The following table contains calculated values of the outward shift of the neighbours, maximum shift of a host atom and maximum gap near the Fermi level for 13 point defects in crystals that contain arsenic. The calculations were performed in VASP 6.6.1 with PBE.

| crystal | crystal structure | defect | mean outward shift of neighbours (Å) | max. shift of a host atom (Å) | max. gap near the Fermi level (eV) |
|---|---|---|---|---|---|
| Al2AsP | R3m | As-on-Al antisite (next to 1 As and 3 P), cell of 28 atoms | 0.1 | 0.159 | 0.66 |
| Al3Sb2As | P3m1 | Sb-on-As antisite (site 2 of 2), cell of 48 atoms | 0.1 | 0.173 | 0.23 |
| GaIn2As3 | Imm2 | As-on-Ga antisite, −1% biaxial strain in the (001) plane, cell of 30 atoms | 0.1 | 0.177 | 0.41 |
| Al2Ga3As3P2 | R3m | Ga-on-P antisite (next to 4 Al), cell of 30 atoms | 0.1 | 0.102 | 0.61 |
| Ga2AsP | P3m1 | As-on-P antisite, cell of 36 atoms | 0.1 | 0.076 | 0.70 |
| Al2Ga2AsP3 | Pmm2 | Ga-on-Al antisite, cell of 32 atoms | 0.0 | 0.009 | 1.37 |
| AlInSbAs | R3m | As-on-In antisite, −1.2% biaxial strain in the (0001) plane, cell of 28 atoms | 0.0 | 0.029 | 0.59 |
| Tl2SnAs2S6 | P-3 | S-on-Tl antisite, cell of 33 atoms | -0.1 | 0.379 | 0.30 |
| Al3As2P | P3m1 | Al vacancy (next to 3 As and 1 P), cell of 23 atoms | -0.1 | 0.101 | 1.08 |
| Al2SbAs | P3m1 | Al vacancy (next to 3 As and 1 Sb), cell of 35 atoms | -0.2 | 0.430 | 0.39 |
| AlIn2As2P | P3m1 | In vacancy (next to 1 As and 3 P), cell of 23 atoms | -0.2 | 0.182 | 0.49 |
| AlGaInAs3 | Imm2 | Ga vacancy, cell of 29 atoms | -0.2 | 0.293 | 0.39 |
| Ga4As3P | P-43m | As vacancy, cell of 31 atoms | -0.2 | 0.246 | 0.50 |

A tendency is apparent: where the maximum gap near the Fermi level is larger, the maximum shift of a host atom is usually smaller. One exception is the As vacancy in Ga4As3P, compared with the Sb-on-As antisite in Al3Sb2As. Although the maximum gap near the Fermi level of the As vacancy in Ga4As3P is larger (0.50 eV against 0.23 eV), its maximum shift of a host atom (0.246 Å) is larger than that of the Sb-on-As antisite in Al3Sb2As (0.173 Å). For the 7 crystals in the table that contain phosphorus, the mean maximum gap near the Fermi level amounts to 0.77 eV. The remaining crystals average 0.39 eV.